A table of formation energy, bulk modulus and Young's modulus for crystals that contain oxygen

We calculated the formation energy, bulk modulus and Young's modulus of 17 crystals that contain oxygen with SevenNet-0, using SevenNet 0.13.0, and collect the results here.

| crystal | structure | formation energy (eV/atom) | bulk modulus (GPa) | Young's modulus (GPa) |
|---|---|---|---|---|
| Li2CuAuO2 | Fmmm | -1.12 | 67.2 | 72.7 |
| YAgTeO | R3m | -1.45 | 43.5 | 20.3 |
| InAgIr4O8 | F-43m | -0.56 | 110.6 | 28.6 |
| Ti2N2O | Cmc2_1 | -1.86 | 43.0 | 60.8 |
| GdYIn2O6 | Cm | -2.49 | 110.4 | 74.5 |
| ScAlCu2O4 | P-3m1 | -2.19 | 139.7 | 133.9 |
| Mg5SnO6 | C2/m | -2.28 | 134.8 | 118.3 |
| NaLaSn2O6 | P4/mmm | -2.10 | 136.5 | 173.2 |
| Zn3In2GeO8 | Cm | -1.56 | 144.6 | 127.8 |
| Ti2IrRuO8 | Cmm2 | -1.94 | 222.2 | 177.6 |
| Ba2HfTiO6 | P4/mmm | -3.27 | 161.7 | 244.5 |
| MgAl2O4 | Imma | -2.97 | 188.7 | 275.5 |
| ZnCdSn2O4 | P4/mmm | -0.88 | 118.6 | 68.7 |
| CaGaAsO | P6_3mc | -1.57 | 47.4 | 64.1 |
| ZnGa4CdO8 | C2/m | -1.64 | 173.8 | 165.2 |
| MgCd4O5 | Cm | -1.35 | 94.7 | 63.7 |
| LaSbO4 | Cmc2_1 | -2.39 | 124.7 | 156.2 |

The Young's modulus and the formation energy tend to move in opposite directions, so a higher Young's modulus usually comes with a lower formation energy. Compare Ti2IrRuO8 and GdYIn2O6. The Young's modulus is higher for Ti2IrRuO8 (177.6 GPa against 74.5 GPa), but the formation energy of Ti2IrRuO8 is higher (-1.94 eV/atom against -2.49 eV/atom), contrary to the trend. A second exception is Li2CuAuO2 against Ti2N2O: Li2CuAuO2 has the higher Young's modulus (72.7 GPa against 60.8 GPa), yet its formation energy of -1.12 eV/atom is higher than the -1.86 eV/atom of Ti2N2O. The 3 crystals that contain cadmium have a mean formation energy of -1.29 eV/atom, and the others one of -1.98 eV/atom.

Not every crystal here is known to be makeable. Calculations like these cannot show that, and some of the crystals exist only on paper.